Here are the distance to the site's neighbours and change in volume per atom I got for 9 point defects in crystals that contain tungsten. All values were calculated in MACE with MACE-MPA-0+D3(BJ).

| crystal | crystal structure | defect | mean distance to neighbours (Å) | change in volume (%) |
|---|---|---|---|---|
| W2TeS3 | R3m | 16.7% Cl | 2.487 | 3.28 |
| W2Mo2TeSe7 | P3m1 | In-doped, cell of 36 atoms | 2.715 | 0.93 |
| WTeSe | P-6m2 | Nb-doped, cell of 24 atoms | 2.760 | 0.87 |
| W2SeS3 | P3m1 | Sb-doped, cell of 36 atoms | 2.758 | 0.34 |
| W4Se5S3 | P3m1 | Cl-doped, cell of 36 atoms | 2.500 | 0.00 |
| W2Se3S | P-3m1 | 16.7% P | 2.394 | -0.20 |
| W4Se3S5 | Pm | 12.5% V | 2.405 | -0.23 |
| WMoSe2S2 | P-3m1 | Fe-doped, cell of 36 atoms | 2.364 | -0.40 |
| W3MoSe8 | Pmm2 | S-doped, cell of 24 atoms | 2.448 | -0.77 |

Of all the crystals in the table, W2TeS3 with 16.7% Cl came out with the largest change in volume per atom, 3.28 %, while S-doped W3MoSe8 came out with the smallest change in volume per atom, -0.77 %. Crystals with a larger distance to the site's neighbours mostly had a larger change in volume per atom as well.

One exception was Sb-doped W2SeS3: its distance to the site's neighbours was larger than that of W2TeS3 with 16.7% Cl (2.758 Å against 2.487 Å), yet its change in volume per atom was smaller (0.34 % against 3.28 %). W2TeS3 with 16.7% Cl and Cl-doped W4Se5S3 had nearly the same distance to the site's neighbours (2.487 Å and 2.500 Å) but clearly different change in volume per atom: 3.28 % against 0.00 %.